This table contains calculated values of density and volume per atom for 9 crystals that contain titanium. All calculations were done in the unnamed plane-wave code using r2SCAN+rVV10.

<table>
<tr><th>crystal</th><th>structure</th><th>density (g/cm³)</th><th>volume per atom (Å³)</th></tr>
<tr><td>MgTiO3</td><td>R-3</td><td>3.93</td><td>10.16</td></tr>
<tr><td>Ba2Ti3PbO9</td><td>P-3m1</td><td>6.84</td><td>12.45</td></tr>
<tr><td>Ti3NbMn4</td><td>C2/m</td><td>7.18</td><td>13.19</td></tr>
<tr><td>Ti3NbMn4</td><td>Pmmm</td><td>7.18</td><td>13.20</td></tr>
<tr><td>Mg2ZrTiO6</td><td>I4/m</td><td>4.16</td><td>11.33</td></tr>
<tr><td>Ba2HfTiO6</td><td>Fm-3m</td><td>7.35</td><td>13.49</td></tr>
<tr><td>TiFePb2O6</td><td>P4/mmm</td><td>8.68</td><td>11.75</td></tr>
<tr><td>TiCo2Mo2Si3</td><td>Cmcm</td><td>7.11</td><td>12.90</td></tr>
<tr><td>ZrHfTi2O8</td><td>Pmmm</td><td>5.92</td><td>11.54</td></tr>
</table>

The density and the volume per atom tend to increase together: crystals with a higher density mostly have a larger volume per atom. TiFePb2O6 has a higher density than Ti3NbMn4 (C2/m) (8.68 g/cm³ against 7.18 g/cm³), but its volume per atom is smaller (11.75 Å³ against 13.19 Å³).

Density is calculated as mean atomic mass over volume per atom. If the mass is given in u and the volume in Å³, multiplying by 1.6605 gives the density in g/cm³. With 8.68 g/cm³, TiFePb2O6 has the highest density in the table, while MgTiO3 has the lowest, 3.93 g/cm³.